### Formation energy and band gap of crystals that contain scandium

For 12 crystals that contain scandium, the formation energy and band gap were calculated with PBEsol using CP2K 2026.2, and the results are given below. Unlike the other columns, the mean atomic mass is determined by the composition alone and does not come from the calculations.

| crystal | structure | mean atomic mass (u) | formation energy (eV/atom) | band gap (eV) |
|---|---|---|---|---|
| La2ScAlO6 | P4/mmm | 45 | -3.36 | 2.689 |
| ScTaO4 | P2/c | 48 | -3.35 | 4.102 |
| YSc2AlO6 | P-6m2 | 30 | -3.28 | 3.366 |
| LaSc2BiO6 | R32 | 53 | -2.93 | 1.697 |
| ScGaO3 | R3c | 33 | -2.73 | 3.679 |
| YSc4N5 | C2/m | 34 | -2.09 | 0.000 |
| Y6ScGaN8 | P2/m | 48 | -1.68 | 0.188 |
| ScAlN2 | P4/mmm | 25 | -1.63 | 0.582 |
| Y2ScGaN4 | R3m | 44 | -1.47 | 0.478 |
| Sc2AlGaN4 | Cm | 30 | -1.37 | 0.923 |
| ScTaP2 | P-6m2 | 72 | -1.12 | 0.000 |
| ScHgPd2 | Heusler | 115 | -0.69 | 0.000 |

A tendency is seen for the band gap to be smaller where the formation energy is higher. An exception to this tendency is Sc2AlGaN4: its formation energy is higher than that of YSc4N5 (-1.37 eV/atom against -2.09 eV/atom), yet its band gap is larger (0.923 eV against 0.000 eV). The formation energy ranges from -3.36 eV/atom for La2ScAlO6 to -0.69 eV/atom for ScHgPd2.

Measured band gaps are usually larger than those calculated with PBEsol.